The 8 films with (110) faces in this table are compared by surface energy and electron affinity. The calculations used r2SCAN and were run in VASP 6.6.1.

| crystal | crystal structure | film | surface energy (J/m²) | electron affinity (eV) |
|---|---|---|---|---|
| ThBaTe4(110) | C2/m | 17.1 Å | 0.6 | 4.708 |
| AlSb(110) | zinc blende | 17.6 Å | 0.7 | 4.121 |
| CuBr(110) | zinc blende | 4.0 Å | 0.1 | 2.975 |
| Na3Bi(110) | Fm-3m | 13.4 Å | 0.4 | 3.418 |
| Cs2IBr(110) | P4/mmm | 12.4 Å | 0.1 | 0.978 |
| SiO2(110) | C222_1 | 13.2 Å | 2.0 | 4.228 |
| KCl(110) | rock salt | 6.6 Å | 0.3 | 1.011 |
| CuCl(110) | zinc blende | 3.8 Å | 0.1 | 3.023 |

As a rule, a higher surface energy goes with a larger electron affinity, though not in every case. Compare KCl(110) (surface energy 0.3 J/m², electron affinity 1.011 eV) with CuCl(110) (surface energy 0.1 J/m², electron affinity 3.023 eV). The surface energy is higher for KCl(110), but the electron affinity is smaller, contrary to the tendency.